SIESTA 5.4.2 calculations at the LDA level supplied the ionisation energy and electron affinity of the 13 films that contain silicon collected here. These calculations start from structures that had already been relaxed with r2SCAN.

```
crystal,crystal structure,film,ionisation energy (eV),electron affinity (eV)
Mg2Si(311),antifluorite,11.4 Å,3.42,3.4
SiGe(10-10),wurtzite,"16.9 Å, H-capped",4.35,3.7
SiC(100),C2/m,14.9 Å,4.37,3.8
WSiC2(11-20),R3m,6.2 Å,4.88,4.8
Si3Sn(001),Cmcm,"6.0 Å, H-capped",4.88,3.5
NaLiSiH6(110),F-43m,5.0 Å,4.91,2.9
IrSi(001),P2_13,4.7 Å,5.06,5.0
Zn2SiO4(010),Pbam,4.7 Å,5.21,3.3
CuSiAsS(11-20),R3m,7.5 Å,5.46,4.9
ZnSiN2(100),Pna2_1,7.9 Å,5.68,3.5
CaLi2SiO4(100),I-42m,5.0 Å,6.75,3.3
SnSiO4(110),C222_1,15.4 Å,8.53,6.0
SiO2(100),rutile,8.4 Å,8.84,4.2
```

Knowing the ionisation energy of a crystal here says little about its electron affinity.